For 6 crystals of space group P-3m1 we tabulate the elastic constant C44, mean nearest-neighbour distance and elastic constant C11. These are computed results, obtained with rVV10 using the unnamed code.

| crystal | C44 (GPa) | mean nearest-neighbour distance (Å) | C11 (GPa) |
|---|---|---|---|
| FeH2O2 | 25.8 | 1.2114 | 112 |
| TaWS4 | 9.5 | 2.4688 | 202 |
| Nb3SnS8 | 12.8 | 2.5171 | 127 |
| TaWSe4 | 10.0 | 2.6032 | 157 |
| TaWTe4 | 13.5 | 2.8024 | 108 |
| BiTe | 26.2 | 3.1561 | 67 |

As a general trend, a crystal with a higher elastic constant C11 tends to have a lower elastic constant C44. The trend does not hold for FeH2O2 and TaWTe4. Although the elastic constant C11 of FeH2O2 is higher (112 GPa against 108 GPa), its elastic constant C44 of 25.8 GPa is higher than the 13.5 GPa of TaWTe4. Down the group, the elastic constant C11 falls steadily: TaWS4 202 GPa, TaWSe4 157 GPa, TaWTe4 108 GPa.